Crystals of space group P-1: calculated band gaps

For 12 crystals of space group P-1, the band gaps were determined by calculation. The method was HSE06+D3(BJ) and the code was the unnamed code. All structures had been optimised with r2SCAN+D3(BJ) before the present calculations. The mean atomic mass requires no calculation, as it is fixed by the chemical formula.

```
crystal,mean atomic mass (u),band gap (eV)
H2C9S2I2N2,26.83,2.120
H5C9SClO,11.57,2.006
H2C7S6,18.56,1.989
PtH12C12N2Cl4,16.81,1.984
H2C9S2Br2N2,21.30,1.979
H2C9S2N2Cl2,16.07,1.857
H3C4S2NO,13.20,1.841
H5SeC9ClO,14.33,1.834
Te6H2C7,56.78,0.862
H7C14IN2,13.76,0.249
C4S3N5,17.85,0.000
Te2H3C4NO,30.57,0.000
```

Averaged over the 4 crystals that contain chlorine, the band gap is 1.920 eV. For the other crystals the mean is 1.130 eV. Within this set, the mean atomic mass shows no evident dependence on the band gap.